### The electron affinity and surface energy of films with (110) faces that contain chlorine

We calculated the electron affinity and surface energy of 12 films with (110) faces that contain chlorine with r2SCAN in GPAW 26.7.0. The table reports the results.

| crystal | crystal structure | film | electron affinity (eV) | surface energy (J/m²) |
|---|---|---|---|---|
| Cs2SnCl6(110) | Fm-3m | 14.6 Å | 4.31 | 0.117 |
| Cs2NaInCl6(110) | Fm-3m | 11.1 Å | 3.60 | 0.238 |
| CuCl(110) | zinc blende | 3.8 Å | 3.04 | 0.144 |
| SrCaPCl(110) | P4/mmm | 12.1 Å | 2.43 | 0.332 |
| CaBrCl(110) | P2/m | 10.6 Å | 2.00 | 0.319 |
| CsTlICl(110) | P4mm | 13.7 Å | 1.76 | 0.086 |
| Na3BrCl2(110) | I4/mmm | 8.6 Å | 1.30 | 0.172 |
| Li3ICl2(110) | I4/mmm | 5.5 Å | 1.20 | 0.055 |
| Rb2ICl(110) | P4/mmm | 14.6 Å | 1.17 | 0.144 |
| LiCl(110) | rock salt | 14.3 Å | 1.13 | 0.395 |
| KCl(110) | rock salt | 6.6 Å | 1.01 | 0.307 |
| CsCl(110) | CsCl type | 8.4 Å | 0.58 | 0.185 |

The surface energy is highest for LiCl(110) (0.395 J/m²). It is lowest for Li3ICl2(110) (0.055 J/m²). Sorting the crystals by surface energy leaves their electron affinities without a recognizable pattern. Averaged over the 3 crystals that contain iodine, the surface energy is 0.095 J/m². For the remaining crystals the mean is 0.245 J/m².